Calculated density, bulk modulus, minimum optical phonon frequency and Young's modulus of crystals of space group Imm2 that contain selenium

Each row of the table below is one of 7 crystals of space group Imm2 that contain selenium. The columns give the density, bulk modulus, minimum optical phonon frequency and Young's modulus, which we calculated with Stillinger-Weber in LAMMPS.

```
crystal      density (g/cm³)  bulk modulus (GPa)  min. optical phonon at Γ (cm⁻¹)  Young's modulus (GPa)
Cd5Hg2Te6Se             6.51               43.81                            29.87                   50.4
Cd5Te2Se2S              5.68               48.95                            46.92                   66.6
Zn2HgTe2Se              6.54               54.10                            54.90                   53.9
Hg5Te4Se                8.13               43.77                            32.28                   40.3
Zn7Se6S                 5.11               68.82                            49.35                   77.1
Zn5Te4Se                5.59               61.35                            51.83                   65.1
Cd5Te4Se                5.86               44.44                            46.69                   55.6
```

The highest minimum optical phonon frequency in the table belonged to Zn2HgTe2Se, with 54.90 cm⁻¹, and the lowest to Cd5Hg2Te6Se, with 29.87 cm⁻¹. As a rule, a higher minimum optical phonon frequency went along with a higher bulk modulus in this table. The rule was a tendency, and it had exceptions. The trend breaks for Zn2HgTe2Se and Zn7Se6S. Although the minimum optical phonon frequency of Zn2HgTe2Se is higher (54.90 cm⁻¹, compared with 49.35 cm⁻¹ for Zn7Se6S), the bulk modulus of Zn2HgTe2Se is lower (54.10 GPa, compared with 68.82 GPa). We split the table into two groups. The 3 crystals that contain zinc had a mean minimum optical phonon frequency of 52.03 cm⁻¹, and the rest had a mean of 38.94 cm⁻¹.